Below, 14 point defects in crystals that contain sulfur with their maximum gap near the Fermi level and substitution energy, each value calculated at the r2SCAN+D3(BJ) level in the unnamed plane-wave code.

| crystal | crystal structure | defect | max. gap near the Fermi level (eV) | substitution energy (eV) |
|---|---|---|---|---|
| SnSeS | P2/m | I-doped, cell of 24 atoms | 0.91 | 0.266 |
| ZrSeS | C2/m | Br-doped, cell of 36 atoms | 1.01 | 0.147 |
| W4Te3S5 | Cm | V-doped, cell of 24 atoms | 0.65 | -0.452 |
| MoS2 | P6_3/mmc | Zn-doped, cell of 54 atoms | 0.26 | 5.378 |
| SnS2 | Fd-3m | Ir-doped, cell of 24 atoms | 1.16 | 0.395 |
| W4Se7S | Pm | I-doped, cell of 24 atoms | 0.83 | 2.044 |
| As2S3 | P2_1/c | Br-doped, cell of 40 atoms | 1.31 | 0.822 |
| NbS3 | P-1 | Ti-doped, cell of 32 atoms | 0.31 | -0.551 |
| W2Se3S | P3m1 | Te-doped, cell of 24 atoms | 0.96 | 0.946 |
| Sb2S3 | Pnma | Si-doped, cell of 40 atoms | 0.94 | 0.454 |
| Hf2SeS3 | P3m1 | Lu-doped, cell of 24 atoms | 0.92 | 0.441 |
| GaS | P6_3/mmc | Al-doped, cell of 32 atoms | 1.89 | -0.529 |
| Bi2Te2S | R-3m | I-doped, cell of 35 atoms | 0.55 | 0.096 |
| CdS | wurtzite | Ca-doped, cell of 36 atoms | 1.80 | -2.632 |

Substitution energy ranges from -2.632 eV for Ca-doped CdS to 5.378 eV for Zn-doped MoS2. I see no consistent connection between maximum gap near the Fermi level and substitution energy in these data.